For 6 crystals of space group I4/mmm I computed the density of states near the Fermi level and volume per atom using PBE as implemented in VASP 6.6.1. The values are collected below. The mean atomic mass is determined by the formula and is not a computed result.

```
crystal   DOS within 0.2 eV of the Fermi level (states/eV per atom)  mean atomic mass (u)  volume per atom (Å³)
BaTiSb2                                                        0.93                   107                 31.28
Pb4P                                                           0.44                   172                 29.07
YMnBi2                                                         0.52                   140                 26.14
LaIr2Si2                                                       0.39                   116                 17.77
Ta3NbAl4                                                       0.41                    93                 16.81
Li3AuF4                                                        0.09                    37                 11.76
```

- In this set the density of states near the Fermi level is lowest for Li3AuF4 (0.09 states/eV per atom) and highest for BaTiSb2 (0.93 states/eV per atom).
- On the whole, the density of states near the Fermi level is higher where the volume per atom is larger.
- Pb4P does not fit this: its volume per atom is larger than that of YMnBi2 (29.07 Å³ against 26.14 Å³), yet its density of states near the Fermi level is lower (0.44 states/eV per atom against 0.52 states/eV per atom).

PBE tends to give slightly larger volumes than measured, and therefore slightly low densities.